This report covers 10 films that contain arsenic. Their band gap and electron affinity were obtained from PBE+D3 calculations carried out with GPAW. We did not relax the structures with the same method. They had been relaxed with PBEsol before these calculations.

```
crystal	crystal structure	film	band gap (eV)	electron affinity (eV)
InAs(110)	zinc blende	4.3 Å	1.54	3.52
Hg2AsI(11-20)	R3m	6.8 Å	1.68	3.71
GaInSbAs(11-20)	P3m1	4.3 Å	1.42	3.76
AlInSbAs(11-20)	R3m	8.7 Å	0.98	3.80
Mg2AsCl(11-20)	R3m	6.5 Å	0.64	4.00
Ga5AsP4(010)	Cm	7.8 Å	1.17	4.12
ZnGeAsP(11-20)	R3m	3.9 Å	1.18	4.20
Al3Ga2As3P2(010)	Cm	7.9 Å	1.17	4.21
Cd2AsCl(11-20)	P3m1	8.8 Å	0.73	4.38
AlGa2As2P(100)	I-4m2	5.9 Å	0.25	4.96
```

A smaller electron affinity is usually found in the crystals with a larger band gap, although not in every case. An example that breaks the trend is ZnGeAsP(11-20), which has a larger band gap than AlInSbAs(11-20) (1.18 eV and 0.98 eV) but an electron affinity that is larger (4.20 eV and 3.80 eV). Of the crystals in the table, 3 contain indium. Their mean electron affinity is 3.69 eV, while the others have a mean of 4.23 eV. In the electron affinity column the two ends are AlGa2As2P(100) and InAs(110): AlGa2As2P(100) has the largest electron affinity with 4.96 eV, and InAs(110) the smallest electron affinity with 3.52 eV.